The table below lists the calculated longitudinal speed of sound, shear modulus, elastic constant C12 and density of 9 crystals of space group P4/mmm, obtained with PET-OMat-S in UPET. Not all of the crystals here need be makeable, and calculations of this kind cannot settle that. Some exist only on paper.

| crystal | longitudinal speed of sound (km/s) | shear modulus (GPa) | C12 (GPa) | density (g/cm³) |
|---|---|---|---|---|
| Ti2CrAl12Mo | 7.50 | 80.73 | 88 | 3.9 |
| TiNbC2 | 8.90 | 173.20 | 180 | 6.3 |
| MnCrTe2 | 3.70 | 26.86 | 48 | 6.4 |
| Al3Co2Ag | 5.80 | 64.02 | 85 | 6.4 |
| Al6Cu3PtRu2 | 5.63 | 68.63 | 120 | 7.6 |
| Mn6FePtN2 | 4.43 | 55.82 | 69 | 8.8 |
| Hg4Te2SeS | 2.85 | 18.11 | 36 | 9.2 |
| MgTiPt2 | 4.01 | 49.57 | 98 | 12.1 |
| ZnPt | 4.16 | 63.39 | 100 | 14.8 |

Next, set shear modulus against longitudinal speed of sound. On the whole, the crystals with a higher shear modulus are those with a higher longitudinal speed of sound. Against the tendency, Al6Cu3PtRu2 combines a higher shear modulus than Al3Co2Ag (68.63 GPa against 64.02 GPa) with a longitudinal speed of sound that is lower (5.63 km/s against 5.80 km/s).

Of all entries, TiNbC2 shows the highest longitudinal speed of sound (8.90 km/s), while Hg4Te2SeS shows the lowest (2.85 km/s). Splitting the table helps. For the 3 crystals that contain titanium, the mean longitudinal speed of sound is 6.80 km/s, and for the remaining ones it is 4.43 km/s.